# Table of change in volume per atom and distance to the site's neighbours for point defects in crystals that contain nitrogen

The change in volume per atom and distance to the site's neighbours given here for 17 point defects in crystals that contain nitrogen were calculated, with PBEsol as the method and VASP 6.6.1 as the code.

| crystal | crystal structure | defect | change in volume (%) | mean distance to neighbours (Å) |
|---|---|---|---|---|
| KCSN | Pbcm | 12.5% Ca | -3.6 | 2.4819 |
| NaNO3 | R-3c | Zn-doped, cell of 40 atoms | -3.5 | 2.1377 |
| HfTiN2 | C2/m | 12.5% W | -1.0 | 2.1894 |
| Ti2NbN3 | I4/mmm | W-doped, cell of 30 atoms | -0.5 | 2.1269 |
| YSc3InN5 | R3m | O-doped, cell of 30 atoms | -0.3 | 2.3196 |
| TaN | WC type | 25% Nb | 0.0 | 2.2224 |
| Zr3HfCN3 | R3m | O-doped, cell of 32 atoms | 0.1 | 2.3516 |
| PtN2 | Pa-3 | Ir-doped, cell of 24 atoms | 0.2 | 2.0535 |
| InBSbN | P3m1 | Sn-doped, −1.2% biaxial strain in the (0001) plane, cell of 36 atoms | 0.3 | 2.2958 |
| AlGaInN3 | P3m1 | 16.7% Ge | 0.3 | 1.9059 |
| TiCrN2 | P4/mmm | 12.5% Mo | 0.8 | 2.1394 |
| Mg6SbPN2 | P4/mmm | 25% O | 1.0 | 2.1615 |
| Sc3Al2N5 | R-3m | 25% Zn | 1.7 | 2.1971 |
| MgGeN2 | R3m | O-doped, cell of 28 atoms | 2.0 | 2.1081 |
| GeN2 | Pa-3 | As-doped, cell of 24 atoms | 2.4 | 2.0928 |
| TiMoN2 | P-3m1 | P-doped, cell of 36 atoms | 2.9 | 2.2837 |
| ScAl5N6 | C2/m | P-doped, cell of 36 atoms | 5.1 | 2.2660 |

At the top of the range in change in volume per atom sits P-doped ScAl5N6 with 5.1 %, and at the bottom KCSN with 12.5% Ca with -3.6 %. For these crystals, knowing the change in volume per atom tells you little about the distance to the site's neighbours.